Calculated mean nearest-neighbour distance, shear modulus and elastic constant C12 of crystals of space group Pm-3m

This table holds calculated values of the mean nearest-neighbour distance, shear modulus and elastic constant C12 for 7 crystals of space group Pm-3m, obtained with SevenNet-l3i5 in SevenNet.

```
crystal    mean nearest-neighbour distance (Å)  shear modulus (GPa)  C12 (GPa)
VNi3N                                    2.018                 42.8      205.9
Ta4CN3                                   2.215                 79.0      219.8
Mg3ZnSeS3                                2.640                 37.9       50.4
Mg3ZnSe4                                 2.739                 33.5       47.1
La3ScO                                   2.758                 19.2       45.5
La3YO                                    2.817                 15.4       40.5
Y4PTe3                                   3.030                 23.4       23.0
```

The shear modulus ranges from 15.4 GPa for La3YO to 79.0 GPa for Ta4CN3. Where the shear modulus is higher, the elastic constant C12 is mostly higher too. The tendency does not hold for Y4PTe3 and La3ScO. With 23.4 GPa against 19.2 GPa, Y4PTe3 has the higher shear modulus, yet its elastic constant C12 is lower: 23.0 GPa against 45.5 GPa.